## Films with (11-20) faces that contain nitrogen and their minimum direct gap and surface energy

I ran 12 films with (11-20) faces that contain nitrogen through the unnamed plane-wave code at the r2SCAN+D3(BJ) level. The table gives their minimum direct gap and surface energy.

| crystal | crystal structure | film | minimum direct gap (eV) | surface energy (J/m²) |
|---|---|---|---|---|
| Sr2N(11-20) | R-3m | 7.6 Å | 0.180 | 0.706 |
| MgMoN2(11-20) | P6_3/mmc | 7.2 Å | 0.231 | 3.804 |
| MgZn2N2(11-20) | P-3m1 | 8.3 Å | 0.423 | 2.159 |
| ScInN2(11-20) | R-3m | 14.8 Å | 0.818 | 2.613 |
| Mg3N2(11-20) | R-3c | 10.8 Å | 0.857 | 1.981 |
| ZnSiN2(11-20) | P3m1 | 7.7 Å | 1.433 | 1.492 |
| MgGeN2(11-20) | P3m1 | 6.5 Å | 1.470 | 1.481 |
| ScAl2InN4(11-20) | P3m1 | 8.3 Å | 1.725 | 1.791 |
| Li5NCl2(11-20) | R-3m | 9.0 Å | 2.043 | 0.726 |
| Al2InAsN2(11-20) | P3m1 | 3.5 Å | 2.274 | 0.719 |
| CdCN2(11-20) | R-3m | 5.3 Å | 2.544 | 0.722 |
| AlN(11-20) | P6_3/mmc | 5.0 Å | 2.599 | 2.516 |

There is no clear trend between minimum direct gap and surface energy in these crystals.